Below you will find 12 crystals that contain nitrogen, together with their mean nearest-neighbour distance, density and band gap. These numbers were calculated using SIESTA and PBEsol+D3(BJ). Only the mean atomic mass column was not calculated in this way: it is taken from the formula. It is worth knowing that PBEsol+D3(BJ) usually underestimates band gaps compared with measurements.

```
crystal    structure  mean nearest-neighbour distance (Å)  density (g/cm³)  band gap (eV)  mean atomic mass (u)
InN         wurtzite                                 2.16             6.86            0.0                  64.4
SiSn5N8           Pm                                 1.96             5.84            0.4                  52.4
Al2InN3        I-4m2                                 1.94             4.91            1.9                  35.1
Al2InN3           Cm                                 1.93             4.89            1.8                  35.1
GaAlN2           R3m                                 1.90             4.78            2.8                  31.2
Al5InN6         P31m                                 1.90             4.18            3.2                  27.8
Si5SnN8           Pm                                 1.76             3.95            2.9                  26.5
Ca2ZnN2       I4/mmm                                 2.04             3.82            0.5                  34.7
SrSi6N8         Imm2                                 1.78             3.51            3.0                  24.5
GaH3NF3         Aem2                                 1.47             3.41            5.3                  18.0
Al2PN           P3m1                                 2.02             2.78            0.0                  24.7
H13C16NO2        P-1                                 1.20             1.58            0.6                   7.9
```

The highest density in this table is that of InN, 6.86 g/cm³, while the lowest is that of H13C16NO2, 1.58 g/cm³. As a rule, crystals with a higher mean atomic mass also have a higher density, though there are exceptions. Not every pair follows this. The density of Ca2ZnN2 (3.82 g/cm³) is lower than that of Al5InN6 (4.18 g/cm³), even though Ca2ZnN2 has a higher mean atomic mass, 34.7 u against 27.8 u. The volume per atom explains this result. For Ca2ZnN2 it is 15.1 Å³, and for Al5InN6 it is 11.1 Å³. As density is mean atomic mass divided by volume per atom, the roomier packing of Ca2ZnN2 makes it the less dense crystal, despite its heavier atoms. The mean density is 5.21 g/cm³ for the 4 crystals that contain indium, and 3.71 g/cm³ for those that do not.